Below are the ionisation energy, minimum direct gap and electron affinity of 8 films that contain oxygen. All values were calculated with PBE, using VASP. The structures used here are those relaxed with PBEsol.

```
crystal	crystal structure	film	ionisation energy (eV)	minimum direct gap (eV)	electron affinity (eV)
HfSiO4(110)	I4_1/amd	11.6 Å	7.894	4.61	3.3
HfO2(001)	I4_1/amd	13.1 Å	5.883	3.71	2.3
BaSrHf2O6(100)	I-42m	8.7 Å	5.769	3.63	2.2
Mg2ZnO3(001)	I4/mmm	6.3 Å	4.497	3.10	2.4
LaNbSi2O8(100)	I-4m2	10.3 Å	6.920	2.58	4.4
MgV2O6(110)	C2/m	13.0 Å	7.457	2.26	5.2
Mg3Cd2O5(010)	Immm	6.7 Å	5.043	1.73	3.4
In2O3(0001)	P3_121	4.9 Å	6.688	1.17	5.5
```

The largest minimum direct gap belongs to HfSiO4(110) (4.61 eV), the smallest minimum direct gap to In2O3(0001) (1.17 eV). A larger electron affinity generally goes with a smaller minimum direct gap. Compare HfSiO4(110) with BaSrHf2O6(100): the electron affinity is 3.3 eV and 2.2 eV, so HfSiO4(110) has the larger electron affinity. The minimum direct gap of HfSiO4(110) (4.61 eV) is nevertheless larger than that of BaSrHf2O6(100) (3.63 eV). For the 3 crystals that contain hafnium, the minimum direct gap averages 3.98 eV, compared with 2.17 eV for all others.